I ran MACE-MPA-0 calculations in MACE 0.3.16 for 13 crystals that contain sodium, and the table gives the resulting mean nearest-neighbour distance, bulk modulus and shear modulus. The mean atomic mass did not need a calculation and simply followed from the chemical formula.

```
crystal              mean nearest-neighbour distance (Å)  mean atomic mass (u)  bulk modulus (GPa)  shear modulus (GPa)
Na2MgSi2O6 (R-3)                                   1.787                  20.2               55.73                32.39
NaCuO (P4/mmm)                                     2.044                  34.2               56.01                34.45
KNa2CuO2 (I4mm)                                    2.149                  30.1               37.90                 7.86
NaLiBi2O6 (Cmmm)                                   2.196                  54.4               99.79                45.04
K3Ba2NaSn2O8 (P1)                                  2.305                  48.8               44.90                27.27
NaTi2SbC (P4/mmm)                                  2.343                  50.5               84.70                41.69
Na2LaNdO4 (I-4m2)                                  2.423                  49.1               87.30                42.15
KNaPt4Se3S3 (Cm)                                   2.518                  98.0               21.86                 9.87
KNaH2 (P4/mmm)                                     2.648                  16.0               20.12                14.22
NaGa2AgTe4 (I-4)                                   2.736                  97.6               28.31                 9.21
Na4BiSb3Se8 (R-3m)                                 2.956                  81.1               34.71                18.71
Na2LiTlTe3 (P4/mmm)                                3.084                  91.4               23.74                 8.23
Na4MgAu (I422)                                     3.103                  52.2               15.99                 7.06
```

Crystals with a higher shear modulus mostly had a higher bulk modulus as well. KNaH2 and KNa2CuO2 did not fit this. The shear modulus of KNaH2 was higher (14.22 GPa against 7.86 GPa), but its bulk modulus was lower, 20.12 GPa against 37.90 GPa.